The table below lists the gap between filled and empty levels and distance to the site's neighbours of 10 selenium-doped crystals that contain tellurium, all calculated with r2SCAN in the unnamed code.

| crystal | crystal structure | defect | gap between filled and empty levels (eV) | mean distance to neighbours (Å) |
|---|---|---|---|---|
| ZnCd2Hg3Te3S3 | Cm | Se-doped, cell of 36 atoms | 0.000 | 2.4439 |
| InTe | I4/mcm | Se-doped, +1% biaxial strain in the (001) plane, cell of 32 atoms | 0.184 | 2.6378 |
| Ga4SnSb2Te | I-42m | Se-doped, cell of 32 atoms | 0.289 | 2.6220 |
| HgTe | zinc blende | Se-doped, cell of 32 atoms | 0.294 | 2.9851 |
| AlCdBiTe | R3m | Se-doped, cell of 28 atoms | 0.386 | 2.6496 |
| AgInTe2 | I-42d | Se-doped, cell of 32 atoms | 0.523 | 2.6686 |
| VAg3Te4 | P-43m | Se-doped, cell of 32 atoms | 0.605 | 2.5456 |
| MgCd2Hg2Te5 | I-4m2 | Se-doped, cell of 30 atoms | 0.637 | 2.7102 |
| NbAu3Te4 | P-43m | Se-doped, cell of 32 atoms | 1.151 | 2.5953 |
| MgTe | R3m | Se-doped, cell of 42 atoms | 3.082 | 2.6208 |

The largest distance to the site's neighbours belongs to Se-doped HgTe, at 2.9851 Å. At the other end sits Se-doped ZnCd2Hg3Te3S3, whose distance to the site's neighbours of 2.4439 Å is the smallest in the table. Next, look at distance to the site's neighbours against gap between filled and empty levels. Here the values do not follow any clear pattern. Look at Se-doped Ga4SnSb2Te next to Se-doped MgTe. Both have about the same distance to the site's neighbours (2.6220 Å against 2.6208 Å), but the gap between filled and empty levels is 0.289 eV for Se-doped Ga4SnSb2Te and 3.082 eV for Se-doped MgTe.